**Computed lattice parameter a and density across crystals of space group P4_2/nmc**

The table lists the lattice parameter a and density of 7 crystals of space group P4_2/nmc, calculated with CHGNet 0.3.0+D3(BJ) in the chgnet package.

| crystal | a (Å) | density (g/cm³) |
|---|---|---|
| HfS2 | 4.2786 | 6.81 |
| ZrO2 | 3.6250 | 5.96 |
| NaBH4 | 4.2057 | 1.24 |
| TiO2 | 3.3609 | 4.41 |
| HfO2 | 3.5765 | 10.46 |
| SnO2 | 3.5968 | 7.19 |
| HfSe2 | 4.5428 | 8.24 |

Values of lattice parameter a range from 3.3609 Å for TiO2 to 4.5428 Å for HfSe2. Sorting by lattice parameter a does not bring the density into any clear order. Crystals that contain oxygen (4 in the table) average 3.5398 Å in lattice parameter a, and the rest 4.3424 Å.